Table of density, elastic constant C13, elastic constant C11 and Young's modulus: crystals of four elements

The table lists density, elastic constant C13, elastic constant C11 and Young's modulus for 6 crystals of four elements. All values were calculated with PBEsol in VASP.

| crystal | structure | density (g/cm³) | C13 (GPa) | C11 (GPa) | Young's modulus (GPa) |
|---|---|---|---|---|---|
| RbSn2AsBr2 | P-6m2 | 4.954 | 24.24 | 40.5 | 34.4 |
| NaLiAg2Se2 | P4mm | 5.647 | 32.33 | 78.3 | 39.1 |
| Sr3LiAsO6 | R-3c | 5.139 | 49.82 | 213.1 | 151.4 |
| AlB4As4N | R3m | 4.844 | 46.71 | 325.8 | 273.9 |
| MgZr2N3Cl | P4/mmm | 4.980 | 54.44 | 374.5 | 196.2 |
| AlGaB2N4 | P3m1 | 4.328 | 110.59 | 417.1 | 353.4 |

The density ranges from 4.328 g/cm³ for AlGaB2N4 to 5.647 g/cm³ for NaLiAg2Se2. As a rule, where the density is higher, the Young's modulus is lower. The tendency does not always hold. For Sr3LiAsO6, the density is higher than for RbSn2AsBr2 (5.139 g/cm³ against 4.954 g/cm³), and still its Young's modulus is higher (151.4 GPa against 34.4 GPa). Split the table into the 3 crystals that contain nitrogen and the rest. The mean density is 4.717 g/cm³ in the first group and 5.247 g/cm³ in the second. RbSn2AsBr2 and MgZr2N3Cl have nearly the same density, 4.954 g/cm³ and 4.980 g/cm³. Their Young's modulus differs clearly: 34.4 GPa against 196.2 GPa.